Sodium-doped crystals, calculated change in volume per atom and distance to the site's neighbours

The table lists the change in volume per atom and distance to the site's neighbours of 14 sodium-doped crystals, calculated with PET-OMat-S in UPET.

```
crystal      crystal structure                                                               defect  change in volume (%)  mean distance to neighbours (Å)
Sr6TaO8                  Fm-3m                                           Na-doped, cell of 30 atoms                -1.864                            2.623
SrGe2PbO6               P4/mmm                                           Na-doped, cell of 40 atoms                -1.027                            2.742
BaSrAlGa3                 P3m1                                           Na-doped, cell of 24 atoms                -0.975                            3.485
Au5Sn                      R32                                           Na-doped, cell of 24 atoms                -0.896                            2.966
Ca3SiO5                    R3m                                           Na-doped, cell of 27 atoms                -0.811                            2.501
CaMgF4                  P4/mmm                                           Na-doped, cell of 24 atoms                -0.495                            2.386
Pb6Te5Se                 P-3m1                                           Na-doped, cell of 36 atoms                -0.377                            3.243
CsKPtBr3Cl3                R3m                                           Na-doped, cell of 36 atoms                 0.213                            3.821
Zr2HfN3                   Pmmn                                           Na-doped, cell of 24 atoms                 0.399                            2.360
Rb2Mg2BiSb                P4mm                                           Na-doped, cell of 24 atoms                 1.444                            3.125
FeNi3               Cu3Au type                                           Na-doped, cell of 32 atoms                 1.793                            2.582
ZrV2                  I4_1/amd  Na-doped, +2.4% biaxial strain in the (001) plane, cell of 24 atoms                 2.579                            3.212
Cu2ZnSnS4                  I-4                                           Na-doped, cell of 32 atoms                 2.717                            2.595
TaNO                      C2/m                                           Na-doped, cell of 48 atoms                 3.504                            2.559
```

Distance to the site's neighbours ranges from 2.360 Å for Na-doped Zr2HfN3 to 3.821 Å for Na-doped CsKPtBr3Cl3. Knowing the distance to the site's neighbours of a crystal in this table says little about its change in volume per atom.